Calculations with PBEsol+DMFT in w2dynamics 1.1.5 on the bands of Quantum ESPRESSO 7.5 have now been completed for 21 crystals of three elements, and the table presents the resulting Sommerfeld coefficient, maximum instantaneous d-shell moment and maximum lasting d-shell moment. Structural relaxation had been carried out in advance with r2SCAN, and the resulting geometries were used as given. The DMFT results are for the paramagnetic state at 600 K. The column for mean atomic mass requires no calculation, since it is determined by the formula.

```
crystal    structure  Sommerfeld coefficient γ (mJ/(K²·mol of atoms))  mean atomic mass (u)  max. instantaneous moment of a d shell (μB)  max. lasting moment of a d shell (μB)
Ta2W4Mo         R-3m                                            0.955                170.46                                          1.7                                    0.1
TiVN2         P4/mmm                                            4.738                 31.71                                          2.1                                    1.3
LiNi2Ge      Heusler                                            1.715                 49.24                                          1.0                                    0.1
TiWSi4        P4/nmm                                            0.957                 57.34                                          1.6                                    0.1
Nb3CN2          Amm2                                            0.573                 53.12                                          1.6                                    0.0
AlCoGe      P4_2/mmc                                            1.877                 52.85                                          1.3                                    0.1
TiTaW2       Heusler                                            2.838                149.12                                          1.6                                    0.1
Ta3NbSi2        Fmm2                                            1.155                115.32                                          1.7                                    0.1
InCuPd2      Heusler                                            0.835                 97.80                                          0.6                                    0.0
ZrTa8Nb          P-1                                            3.794                163.17                                          1.7                                    0.1
NiCu2Sn         Amm2                                            1.169                 76.12                                          1.0                                    0.1
TiTaAl6       P4/mmm                                            0.655                 48.84                                          1.7                                    0.1
BaRu2O6        P-31m                                            1.185                 48.38                                          1.8                                    0.7
RuSiO4          Cmmm                                            4.643                 32.19                                          1.7                                    0.9
NbNi4P2     P4_2/mnm                                            1.890                 55.66                                          1.7                                    0.1
ScFeCo          Imma                                           12.161                 53.24                                          2.1                                    1.3
NiAsO4        I4_1md                                            4.413                 32.94                                          1.4                                    0.8
Al2Ni3Pt3       Fmmm                                            4.483                101.91                                          1.0                                    0.3
Nb4CN2         I-4m2                                            1.218                 58.81                                          1.7                                    0.1
TiTaAl4         Amm2                                            1.029                 56.12                                          1.6                                    0.1
Al7Co5Pt2       P2/m                                            4.536                 62.41                                          1.3                                    0.4
```

The values of Sommerfeld coefficient are bounded by those of ScFeCo and Nb3CN2, at 12.161 mJ/(K²·mol of atoms) and 0.573 mJ/(K²·mol of atoms) respectively. On the whole, Sommerfeld coefficient and maximum lasting d-shell moment move in the same direction across the table, although individual crystals depart from this. This does not hold for ZrTa8Nb and BaRu2O6. The Sommerfeld coefficient is 3.794 mJ/(K²·mol of atoms) for ZrTa8Nb and 1.185 mJ/(K²·mol of atoms) for BaRu2O6, while the maximum lasting d-shell moment is 0.1 μB and 0.7 μB, so the maximum lasting d-shell moment of ZrTa8Nb is smaller.